**Results for silicon-doped crystals that contain oxygen: maximum gap near the Fermi level and substitution energy**

For 19 silicon-doped crystals that contain oxygen, the table gives the maximum gap near the Fermi level and substitution energy as we calculate them with PBEsol, using VASP.

| crystal | crystal structure | defect | max. gap near the Fermi level (eV) | substitution energy (eV) |
|---|---|---|---|---|
| AlInCdO4 | R3m | Si-doped, cell of 28 atoms | 0.932 | 1.16 |
| La2O3 | P-3m1 | Si-doped, cell of 30 atoms | 1.021 | 8.52 |
| GaInO3 | R32 | Si-doped, cell of 40 atoms | 1.461 | -0.91 |
| AlInO3 | R3c | Si-doped, cell of 40 atoms | 2.186 | 2.22 |
| Mg3ZnGe2O8 | R-3m | Si-doped, cell of 28 atoms | 2.579 | -2.94 |
| Al2GaInO6 | Cm | Si-doped, cell of 40 atoms | 2.667 | -1.35 |
| MgSnO3 | R-3 | Si-doped, cell of 40 atoms | 2.792 | -2.63 |
| TiP2O7 | Pa-3 | Si-doped, cell of 40 atoms | 2.882 | 0.87 |
| SrLaGaO4 | I4mm | Si-doped, cell of 35 atoms | 3.154 | -0.87 |
| NbAsO5 | P4/nmm | Si-doped, cell of 28 atoms | 3.291 | -3.11 |
| Mg2TiGeO6 | R3 | Si-doped, cell of 40 atoms | 3.369 | 1.05 |
| Al3GaO6 | Cm | Si-doped, cell of 30 atoms | 3.487 | 3.68 |
| GeO2 | P4_12_12 | Si-doped, cell of 24 atoms | 3.568 | -3.45 |
| GaBO3 | R-3c | Si-doped, cell of 40 atoms | 3.677 | 2.56 |
| Al2PbO4 | Ama2 | Si-doped, cell of 42 atoms | 3.742 | 1.70 |
| ZrHf3O8 | Pmm2 | Si-doped, cell of 24 atoms | 4.022 | 3.01 |
| Na2MgC2O6 | R-3 | Si-doped, cell of 44 atoms | 4.272 | -2.00 |
| LiBO2 | I-42d | Si-doped, cell of 32 atoms | 6.285 | 4.24 |
| BPO4 | I-4 | Si-doped, cell of 30 atoms | 6.950 | 1.39 |

Si-doped AlInCdO4 gives the smallest maximum gap near the Fermi level we find in this table, 0.932 eV, while Si-doped BPO4 gives the largest maximum gap near the Fermi level, 6.950 eV. No clear tendency connects maximum gap near the Fermi level and substitution energy in the table. The report treats neutral defects and gives their energies for atom exchange with the pure elements.